## Crystals that contain yttrium compared by density, mean nearest-neighbour distance and band gap

For 16 crystals that contain yttrium, the following table gives the density, mean nearest-neighbour distance and band gap as calculated with PBE in VASP. We did not calculate the mean atomic mass. It is simply worked out from the chemical formula.

```
crystal,structure,density (g/cm³),mean nearest-neighbour distance (Å),mean atomic mass (u),band gap (eV)
YAl3N4,P3m1,3.791,1.9400,28,2.30
Y4P2Se3,P-6m2,4.470,2.8140,73,0.00
YSc6GaN8,C2/m,4.756,2.1998,34,0.32
YB2,P6/mmm,5.062,2.1712,37,0.00
YAlO3,I4/mcm,5.286,1.9790,33,3.69
Y2TaNbO8,C222,5.360,2.0255,48,2.15
YAl2Ga2N5,Cm,5.575,2.0365,35,1.85
YTlS2,R-3m,5.600,2.8855,89,1.52
LaY2TiO6,P3m1,5.667,2.2417,46,0.00
LaYAl2O6,I-42m,5.838,2.0123,38,3.68
Y2ScInN4,R-3m,6.057,2.3650,49,0.84
YZnCu,Imm2,6.316,2.6902,73,0.00
YGa3N4,C2/m,6.426,2.0997,44,0.93
YFe3,R-3m,7.043,2.5767,64,0.00
LaYRu4P4,C2/m,7.643,2.4998,76,0.00
YMgInAu,F-43m,7.867,3.0770,106,0.00
```

As a rule of thumb, the mean nearest-neighbour distance tends to be larger where the mean atomic mass is higher. There are exceptions. Not every crystal fits, though. Y2TaNbO8 has a higher mean atomic mass than YSc6GaN8 (48 u against 34 u), yet a smaller mean nearest-neighbour distance (2.0255 Å against 2.1998 Å). Of all the crystals in the table, YMgInAu has the largest mean nearest-neighbour distance at 3.0770 Å, while YAl3N4 has the smallest mean nearest-neighbour distance at 1.9400 Å.